# Crystals of space group Pm: Young's modulus and maximum zone-centre phonon frequency without LO shift

For 10 crystals of space group Pm the calculated Young's modulus and maximum zone-centre phonon frequency without LO shift are given below. The calculations used PET-MAD-S 1.6 and were run in UPET 0.3.1.

```
crystal     Young's modulus (GPa)  max. phonon at Γ, no LO shift (cm⁻¹)
Si4GePbN8                   206.8                                  1021
Si2Ge3SnN8                  209.3                                  1002
Al2Ga2SbN3                   87.2                                   800
Ti3VSi4                     247.7                                   465
Si3Ge4Pb                     91.0                                   441
ZrIr3Si3Ge                  189.7                                   440
Si7Sn9                       73.1                                   438
CuAg5Ge2                     48.1                                   171
In2CuAg5                     73.5                                   167
Ge5SnTe6                     49.3                                   161
```

On the whole, the maximum zone-centre phonon frequency without LO shift rises with the Young's modulus: where the Young's modulus is higher, the maximum zone-centre phonon frequency without LO shift is mostly higher too. Ti3VSi4 and Si4GePbN8 go against this tendency. Ti3VSi4 has the higher Young's modulus (247.7 GPa against 206.8 GPa), yet its maximum zone-centre phonon frequency without LO shift is lower (465 cm⁻¹ against 1021 cm⁻¹). ZrIr3Si3Ge likewise does not follow the pattern when set beside Al2Ga2SbN3. With 189.7 GPa against 87.2 GPa, its Young's modulus is higher, while its maximum zone-centre phonon frequency without LO shift is lower: 440 cm⁻¹ for ZrIr3Si3Ge and 800 cm⁻¹ for Al2Ga2SbN3.